**Density and volume per atom of crystals of space group Cmcm**

Using VASP with PBE, the density and volume per atom were calculated for 11 crystals of space group Cmcm. The table below shows what came out. Unlike the other columns, the mean atomic mass needs no calculation of this kind. We can work it out from the formula alone.

| crystal | mean atomic mass (u) | density (g/cm³) | volume per atom (Å³) |
|---|---|---|---|
| Ba | 137 | 3.51 | 64.89 |
| SrMo | 92 | 5.09 | 29.97 |
| Se | 79 | 4.49 | 29.19 |
| GaSb2 | 104 | 6.32 | 27.43 |
| AgBiSCl2 | 84 | 5.62 | 24.79 |
| AgCl | 72 | 5.57 | 21.37 |
| Zr3H | 69 | 6.41 | 17.79 |
| Na2GeO2 | 30 | 3.17 | 15.80 |
| HfSi3O2 | 49 | 5.68 | 14.36 |
| VSi2 | 36 | 4.50 | 13.17 |
| LiGeN | 31 | 4.42 | 11.73 |

As a rule, crystals with a higher mean atomic mass also have a larger volume per atom, though the rule does not hold in every case. One exception is given by VSi2 and Na2GeO2, with values of mean atomic mass of 36 u and 30 u and values of volume per atom of 13.17 Å³ and 15.80 Å³. Here the crystal with the higher mean atomic mass, VSi2, has the smaller volume per atom. Of all the crystals in the table, Ba has the largest volume per atom, at 64.89 Å³, and LiGeN has the smallest volume per atom, at 11.73 Å³.